Using r2SCAN in VASP, we computed the band gap and formation energy of 9 crystals of space group Cm that contain phosphorus. The table summarizes these results. The calculations do not produce the mean atomic mass. We obtain it from the formula of each crystal.

```
crystal       mean atomic mass (u)  band gap (eV)  formation energy (eV/atom)
Zr2Hf4P5C                     88.6           0.00                      −1.338
AlGa3PN3                      38.6           0.42                      −0.615
Al2Ga3InAs5P                  65.3           1.12                      −0.500
Al5Sb2P3                      47.1           0.96                      −0.493
Al2In3As3P2                   68.5           1.35                      −0.489
Al5SbAs5P                     55.2           0.37                      −0.421
Ga6Sb3As2P                    80.4           0.00                      −0.301
In6Sb2As2PN                   93.9           0.00                      −0.167
In2PN                         68.7           0.00                      −0.137
```

Averaged over the 5 crystals that contain aluminium, the band gap is 0.84 eV. The other crystals give a mean of 0.00 eV. In most cases, the crystals with a larger band gap have a lower mean atomic mass. Al2In3As3P2 and AlGa3PN3 run against this trend. Al2In3As3P2 has the larger band gap (1.35 eV against 0.42 eV). Yet its mean atomic mass is higher (68.5 u against 38.6 u).